## Computed band gap and ionisation energy for a set of films with (001) faces

We calculated the band gap and ionisation energy of 16 films with (001) faces with LAK, using VASP, and collect the results in the table below. All calculations were performed on structures that had previously been relaxed with PBEsol.

| crystal | crystal structure | film | band gap (eV) | ionisation energy (eV) |
|---|---|---|---|---|
| SrS(001) | – | 15 Å, Sr at the surface | 3.1 | 4.873 |
| MgWO4(001) | P2/c | 4.9 Å | 5.0 | 8.205 |
| TiGe2O6(001) | C2 | 17.3 Å | 4.3 | 8.781 |
| BiAsO4(001) | I4_1/a | 8.7 Å | 3.4 | 7.615 |
| AgO(001) | I4_1/a | 11.5 Å | 0.4 | 6.069 |
| RbHfAgTe3(001) | P2_1/m | 10.0 Å | 1.1 | 5.120 |
| AlGaCu2O4(001) | Pnnm | 5.8 Å | 1.4 | 4.853 |
| Li4NF(001) | I4_1/a | 7.4 Å | 0.9 | 2.573 |
| NaAsF6(001) | – | 8 Å, F at the surface | 6.3 | 10.502 |
| CdSnO3(001) | C2/m | 21.1 Å | 1.4 | 7.270 |
| SnS2(001) | Fd-3m | 10.4 Å | 1.4 | 6.267 |
| NbSeBr(001) | F-43m | 10.3 Å | 0.6 | 4.803 |
| Sc2AlN3(001) | Immm | 18.3 Å | 1.1 | 3.616 |
| LiCl(001) | rock salt | 7.7 Å | 6.7 | 7.487 |
| CdS(001) | rock salt | 10.8 Å | 1.2 | 5.498 |
| TiO2(001) | – | 12 Å, O at the surface | 1.9 | 6.505 |

Values of the ionisation energy span the interval between 2.573 eV, found for Li4NF(001), and 10.502 eV, found for NaAsF6(001). A higher ionisation energy is, for most of the crystals, accompanied by a larger band gap.

This trend is not without exceptions. AgO(001) has a higher ionisation energy than AlGaCu2O4(001) (6.069 eV against 4.853 eV), yet its band gap is smaller (0.4 eV against 1.4 eV). TiGe2O6(001) and LiCl(001) provide another counterexample, since TiGe2O6(001) combines the higher ionisation energy of the two (8.781 eV vs. 7.487 eV) with a band gap that is smaller than that of LiCl(001) (4.3 eV vs. 6.7 eV). BiAsO4(001) and LiCl(001) have nearly the same ionisation energy (7.615 eV and 7.487 eV) but clearly different values of the band gap (3.4 eV and 6.7 eV).